Worked example: maximum shift of a host atom and outward shift of the neighbours for nitrogen vacancies

This exercise uses calculated data for 18 nitrogen vacancies. The table gives maximum shift of a host atom and outward shift of the neighbours, obtained with MACE-MPA-0 in MACE.

```
crystal     crystal structure                                               defect  max. shift of a host atom (Å)  mean outward shift of neighbours (Å)
CrN                 rock salt                          N vacancy, cell of 31 atoms                           0.25                                -0.253
ZnGeN2                   R-3m                          N vacancy, cell of 27 atoms                           0.37                                -0.120
Si3N4                    P31c            N vacancy (site 3 of 4), cell of 27 atoms                           0.11                                -0.083
Al5BN6                     R3            N vacancy (site 4 of 4), cell of 47 atoms                           0.12                                -0.082
Si5GeN8                    Pm            N vacancy (site 1 of 8), cell of 27 atoms                           0.10                                -0.061
Si2Ge3SnN8                 Pm            N vacancy (site 8 of 8), cell of 27 atoms                           0.11                                -0.038
Ti3NbN4                P4/mmm  N vacancy (next to 4 Nb and 2 Ti), cell of 31 atoms                           0.05                                -0.020
Ta2N                    P-31m            N vacancy (site 2 of 2), cell of 26 atoms                           0.02                                -0.011
HfNbN2                  P-6m2                          N vacancy, cell of 35 atoms                           0.08                                 0.007
InN                 rock salt                          N vacancy, cell of 31 atoms                           0.02                                 0.022
HfN                 rock salt                          N vacancy, cell of 31 atoms                           0.02                                 0.023
In3SbAsN                 P3m1                          N vacancy, cell of 23 atoms                           0.86                                 0.028
Mg3H3N                  Pm-3m                          N vacancy, cell of 55 atoms                           0.14                                 0.061
ScInN2                 P4/nmm  N vacancy (next to 1 In and 5 Sc), cell of 31 atoms                           0.16                                 0.061
Y3Sc2AlN6                P2/m   N vacancy (next to 4 Sc and 2 Y), cell of 23 atoms                           0.26                                 0.070
YScN2                    Pmmn   N vacancy (next to 4 Sc and 2 Y), cell of 31 atoms                           0.16                                 0.122
La3InN                  Pm-3m                          N vacancy, cell of 39 atoms                           0.13                                 0.126
InAlN2                  I-42d                          N vacancy, cell of 31 atoms                           0.25                                 0.178
```

We look for a trend between the outward shift of the neighbours and the maximum shift of a host atom. This table shows none.